## Crystals that contain zirconium: minimum direct gap and effective hole mass

For 8 crystals that contain zirconium, the minimum direct gap and effective hole mass were calculated with WC in FLEUR MaX-R8.1, and the results are collected below. The calculations use crystal structures that had already been relaxed with another method, PBE. Only the mean atomic mass is not a calculated result. It is obtained from the formula.

| crystal | minimum direct gap (eV) | hole mass (mₑ) | mean atomic mass (u) |
|---|---|---|---|
| Zr2Pb3O7 (I4/mmm) | 2.03 | 0.6 | 76 |
| ZrO2 (fluorite) | 3.65 | 0.7 | 41 |
| ZrTiPb2O6 (I4/m) | 2.26 | 0.7 | 65 |
| PbZrO3 (I4/mcm) | 2.23 | 0.8 | 69 |
| ZrCoBi (half-Heusler) | 1.67 | 1.2 | 120 |
| ZrCoAs (half-Heusler) | 1.92 | 1.2 | 75 |
| ZrCoP (half-Heusler) | 2.00 | 1.2 | 60 |
| ZrCoSb (half-Heusler) | 1.73 | 1.3 | 91 |

Crystals with a larger effective hole mass tend to have a smaller minimum direct gap. ZrO2 and Zr2Pb3O7 provide a counterexample. The effective hole mass of ZrO2 is larger (0.7 mₑ against 0.6 mₑ), but the minimum direct gap of ZrO2 is larger (3.65 eV against 2.03 eV). The effective hole mass ranges from 0.6 mₑ for Zr2Pb3O7 up to 1.3 mₑ for ZrCoSb.